This table holds calculated estimated Vickers hardness and longitudinal speed of sound for 17 crystals that contain arsenic. The calculations used PBEsol and were run in VASP.

| crystal | structure | estimated Vickers hardness (GPa) | longitudinal speed of sound (km/s) |
|---|---|---|---|
| Al4As3P | Pm | 6.0 | 6.152 |
| Al5BAs6 | P3m1 | 6.0 | 5.802 |
| Al4As3P | I-42m | 6.2 | 6.201 |
| Al3Ga2AsP4 | Cm | 7.1 | 6.590 |
| In4AsP3 | I-42m | 4.7 | 4.580 |
| B2SbAs | P-4m2 | 15.3 | 6.659 |
| In5As3P2 | R3m | 4.3 | 4.295 |
| In2AsP | Pmn2_1 | 4.2 | 4.324 |
| Al3BAs2P2 | Pm | 7.8 | 6.901 |
| AlIn4As5 | R3m | 4.2 | 4.259 |
| In3AsP2 | P-4m2 | 4.6 | 4.524 |
| AlIn3SbAs3 | R3m | 3.7 | 4.043 |
| Ga4SbAs2P | Pm | 6.0 | 4.811 |
| AlGa2AsN2 | Imm2 | 10.6 | 6.498 |
| AlB2As3 | Imm2 | 11.6 | 6.771 |
| Al2SbAs | Pmm2 | 5.0 | 5.137 |
| InBAsP | Pmm2 | 6.4 | 5.336 |

Where the estimated Vickers hardness is higher, the longitudinal speed of sound is mostly higher too. The tendency does not hold for B2SbAs and Al3BAs2P2. Here B2SbAs has the higher estimated Vickers hardness, 15.3 GPa against 7.8 GPa, but a lower longitudinal speed of sound, 6.659 km/s against 6.901 km/s. For B2SbAs the estimated Vickers hardness is 15.3 GPa, the highest value here. For AlIn3SbAs3 it is 3.7 GPa, the lowest value.